Calculations with PBEsol in GPAW give the effective electron mass and band gap of the 8 crystals of four elements listed in the table below. All crystal structures were first relaxed with a different method, namely PBE, and then used in these calculations.

<table>
<tr><th>crystal</th><th>electron mass (mₑ)</th><th>band gap (eV)</th></tr>
<tr><td>LaYBr3Cl3 (P-6)</td><td>2.289</td><td>3.35</td></tr>
<tr><td>ScNbSi2O8 (I-4m2)</td><td>1.945</td><td>2.81</td></tr>
<tr><td>ScAl2Ga2N5 (P-1)</td><td>0.497</td><td>2.09</td></tr>
<tr><td>YAlGa2N4 (Pm)</td><td>0.214</td><td>1.60</td></tr>
<tr><td>ScGaInN3 (P3m1)</td><td>0.144</td><td>0.87</td></tr>
<tr><td>Rb4AuIrC4 (P-3m1)</td><td>0.251</td><td>0.55</td></tr>
<tr><td>CdPb3Te3S (Pmm2)</td><td>0.516</td><td>0.47</td></tr>
<tr><td>AlIn2As2P (Cm)</td><td>0.035</td><td>0.40</td></tr>
</table>

The largest band gap in the table belongs to LaYBr3Cl3 (3.35 eV), the smallest to AlIn2As2P (0.40 eV). As a broad tendency, the crystals with the larger band gap are also those with the larger effective electron mass, but the tendency admits exceptions. The tendency does not hold for YAlGa2N4 and CdPb3Te3S. Here the crystal with the larger band gap, YAlGa2N4 (1.60 eV against 0.47 eV), has the smaller effective electron mass: 0.214 mₑ against 0.516 mₑ.

Measured band gaps are usually larger than those obtained with PBEsol.